## Table: minimum optical phonon frequency, formation energy and maximum zone-centre phonon frequency without LO shift for crystals of space group I4/mmm

We ran PBEsol calculations in VASP 6.6.1 on 19 crystals of space group I4/mmm and collected their minimum optical phonon frequency, formation energy and maximum zone-centre phonon frequency without LO shift in the table below. We list the mean atomic mass for reference only, since it comes from the formula and not from the calculations.

```
crystal   min. optical phonon at Γ (cm⁻¹)  formation energy (eV/atom)  mean atomic mass (u)  max. phonon at Γ, no LO shift (cm⁻¹)
LiAu8                               60.75                      -0.158                 175.9                                   315
MgAu2                               87.56                      -0.465                 139.4                                   234
Au5BrCl4                           -46.12                       0.187                 120.7                                   274
ZrCd2                               96.03                      -0.151                 105.3                                   157
TlCu2Se2                            40.42                      -0.239                  97.9                                   201
Nb2Mo                              189.86                      -0.104                  93.9                                   225
Ba3Lu2O6                            47.82                      -3.105                  78.0                                   586
SrCu2Se2                            80.96                      -0.839                  74.5                                   187
SrRh2P2                             98.96                      -0.992                  71.1                                   380
HfCo2Si2                           142.86                      -0.840                  70.5                                   536
AlCu2Se2                           -75.18                      -0.065                  62.4                                   207
Al3Ru2                             145.93                      -0.679                  56.6                                   409
Y2InN3                             103.25                      -1.200                  55.8                                   561
ScCu2Si2                           139.68                      -0.556                  45.6                                   521
ZrTi2C3                            206.65                      -0.842                  37.2                                   670
Al2Fe                              266.53                      -0.388                  36.6                                   471
Li3In                              156.62                      -0.252                  33.9                                   367
K2CaF4                             -50.81                      -3.226                  27.8                                   455
CaLi2                              175.74                       0.010                  18.0                                   301
```

The maximum zone-centre phonon frequency without LO shift ranges from 157 cm⁻¹ for ZrCd2 up to 670 cm⁻¹ for ZrTi2C3. On the whole, the formation energy goes down as the maximum zone-centre phonon frequency without LO shift goes up. Expect some exceptions. An exception to watch for is LiAu8. Its maximum zone-centre phonon frequency without LO shift of 315 cm⁻¹ is above the 187 cm⁻¹ of SrCu2Se2, and still its formation energy (-0.158 eV/atom) is higher than that of SrCu2Se2 (-0.839 eV/atom). The 3 crystals that contain selenium have a mean maximum zone-centre phonon frequency without LO shift of 198 cm⁻¹. The others average 404 cm⁻¹. For those new to these tables: negative frequencies are how imaginary modes are written here. Any such mode tells us the structure is not stable as built.